# Crystals of space group Cm: mean nearest-neighbour distance and minimum optical phonon frequency

The table covers 9 crystals of space group Cm. Its columns give the mean nearest-neighbour distance and minimum optical phonon frequency, as calculated with SevenNet-0 in SevenNet 0.13.0.

\begin{tabular}{lrr}
\hline
crystal & mean nearest-neighbour distance (Å) & min. optical phonon at Γ (cm⁻¹) \\
\hline
Zr2HfSiO8 & 1.94 & -345.86 \\
Ba3ZrAl2O8 & 2.07 & -48.65 \\
CoNi2RuSi8 & 2.32 & 39.15 \\
Hf2Sn2SeS7 & 2.57 & 43.29 \\
AlGa2BiO6 & 1.93 & 57.86 \\
La2LuY3O9 & 2.28 & 59.60 \\
WSiC2 & 1.91 & 73.53 \\
Mg5SnO6 & 2.01 & 79.03 \\
Al2CuAg & 2.61 & 89.93 \\
\hline
\end{tabular}

Of the crystals in the table, Al2CuAg has the largest mean nearest-neighbour distance, at 2.61 Å. WSiC2 has the smallest, at 1.91 Å. No clear link between the minimum optical phonon frequency and the mean nearest-neighbour distance appears in these data. The phonon frequencies are given in the table. Any negative entry is an imaginary frequency. Such a frequency indicates that the structure is not stable in this form.